The table below covers 12 films with (10-10) faces and gives the surface energy, band gap and electron affinity of each. PBE calculations in Quantum ESPRESSO supply every value.

```
crystal,crystal structure,film,surface energy (J/m²),band gap (eV),electron affinity (eV)
LiI(10-10),wurtzite,7.9 Å,0.11,4.47,2.129
LuF3(10-10),P-3m1,10.1 Å,0.37,6.82,2.146
Ba3BiN(10-10),P6_3/mmc,13.5 Å,0.38,0.48,2.610
V2Tl4O7(10-10),P-3m1,15.8 Å,0.17,2.72,3.041
MgTe(10-10),wurtzite,16.0 Å,0.29,2.40,3.413
ScAl2Ga3N6(10-10),P31m,9.8 Å,1.87,2.20,3.732
LaI3(10-10),P6_3/m,7.9 Å,0.00,2.39,3.854
CdTe(10-10),wurtzite,8.1 Å,0.17,1.36,3.970
Mg3Cd3Te2SeS3(10-10),P31m,13.0 Å,0.24,1.76,4.171
InSb(10-10),wurtzite,16.2 Å,0.31,0.29,4.229
BP(10-10),wurtzite,13.9 Å,1.47,0.51,4.452
AlInSe3(10-10),R32,3.9 Å,0.04,1.32,4.540
```

The electron affinity and the band gap tend to move in opposite directions: a larger electron affinity usually comes with a smaller band gap. The tendency does not hold for LaI3(10-10) and Ba3BiN(10-10). Although LaI3(10-10) has a larger electron affinity (3.854 eV, against 2.610 eV for Ba3BiN(10-10)), its band gap of 2.39 eV is larger than the 0.48 eV of Ba3BiN(10-10). The tendency likewise fails for AlInSe3(10-10) and InSb(10-10). With 4.540 eV, the electron affinity of AlInSe3(10-10) is larger than the 4.229 eV of InSb(10-10), while the band gap of AlInSe3(10-10) is larger, at 1.32 eV against 0.29 eV. At 6.82 eV, the band gap of LuF3(10-10) is the largest in the table. InSb(10-10) sits at the other end with 0.29 eV.